Reading a table of formation energy, band gap and density for crystals of space group R-3m that contain sulfur

Each row of the table is one of 15 crystals of space group R-3m that contain sulfur, and the columns give the formation energy, band gap and density. These values were obtained by calculation with r2SCAN in VASP.

```
crystal     formation energy (eV/atom)  band gap (eV)  density (g/cm³)
CoCu5S8                        -0.2081          0.000            4.678
Rh3Pb2S2                       -0.4705          0.000            9.794
Ni3Pb2S2                       -0.3940          0.000            8.736
Sn4TeS3                        -0.3449          0.000            5.515
In2TeS                         -0.4256          0.000            6.171
Sn2Te3S                        -0.1896          0.000            5.717
Hf3SnS8                        -1.4483          0.321            5.420
InAgS2                         -0.5311          0.381            5.971
SnPb4Te3S2                     -0.4906          0.577            7.495
Sn2Se3S                        -0.4343          0.658            5.321
InAuS2                         -0.5395          1.252            6.543
CsPt2S3                        -0.8472          1.460            6.588
NaScS2                         -2.0338          2.062            2.733
LiInS2                         -1.1070          2.162            4.126
NaYS2                          -2.1671          2.709            3.234
```

As a rough rule, crystals with a higher formation energy tend to have a smaller band gap. The trend breaks for Sn2Se3S and Hf3SnS8: Sn2Se3S has a higher formation energy (-0.4343 eV/atom, against -1.4483 eV/atom for Hf3SnS8), but the band gap of Sn2Se3S is larger, at 0.658 eV against 0.321 eV. For formation energy, the table runs from -2.1671 eV/atom for NaYS2 up to -0.1896 eV/atom for Sn2Te3S. Group the crystals by whether they contain tellurium. The 4 that do have a mean formation energy of -0.3627 eV/atom, the others one of -0.9255 eV/atom.